## Films that contain tellurium: mean nearest-neighbour distance and surface energy

This table gives the mean nearest-neighbour distance and surface energy of 8 films that contain tellurium. The values come from CHGNet 0.3.0 calculations run in the chgnet package.

| crystal | crystal structure | film | mean nearest-neighbour distance (Å) | surface energy (J/m²) |
|---|---|---|---|---|
| SnPbTe2(11-20) | R-3m | 4.5 Å | 2.969 | 0.120 |
| CrTe(10-10) | NiAs type | 3.6 Å | 2.811 | 0.361 |
| ZnTe(110) | zinc blende | 6.6 Å | 2.617 | 0.093 |
| ZnHgTeSe(11-20) | R3m | 6.6 Å | 2.566 | 0.078 |
| MgCdTe2(11-20) | P3m1 | 9.2 Å | 2.752 | 0.136 |
| Zn2BeTeSe2(11-20) | P3m1 | 8.0 Å | 2.333 | 0.252 |
| PdTe2(10-10) | CdI2 type | 7.1 Å | 2.677 | 0.168 |
| SnPb4Te4Se(100) | Imm2 | 6.9 Å | 3.075 | 0.186 |

No clear link between the surface energy and the mean nearest-neighbour distance appears in these data. The surface energy ranges from 0.078 J/m² for ZnHgTeSe(11-20) to 0.361 J/m² for CrTe(10-10).